Calculations with r2SCAN, carried out in the unnamed code, provided the bulk modulus, band gap, Young's modulus and longitudinal speed of sound of the 9 crystals that contain selenium given in the table.

\begin{tabular}{lrrrrr}
\hline
crystal & structure & bulk modulus (GPa) & band gap (eV) & Young's modulus (GPa) & longitudinal speed of sound (km/s) \\
\hline
Hg2SeS & Cm & 52.8 & 0.00 & 37 & 3.0 \\
Zn3CdSeS3 & Amm2 & 68.6 & 1.61 & 72 & 4.8 \\
Zr3Te2Se & Cmcm & 101.0 & 0.00 & 150 & 5.0 \\
In2CuAsSe2 & I-4m2 & 59.6 & 0.00 & 65 & 4.1 \\
LiScCo4Se8 & F-43m & 78.1 & 1.04 & 79 & 4.6 \\
ZnCu2SiSe4 & I-4 & 71.3 & 1.12 & 83 & 4.6 \\
Zr2TeSe & Amm2 & 106.4 & 0.00 & 159 & 5.1 \\
LiInCo4Se8 & F-43m & 78.2 & 0.52 & 95 & 4.6 \\
SnSe2 & Fd-3m & 37.2 & 0.66 & 59 & 3.5 \\
\hline
\end{tabular}

No clear relation between the band gap and the bulk modulus is apparent in this table.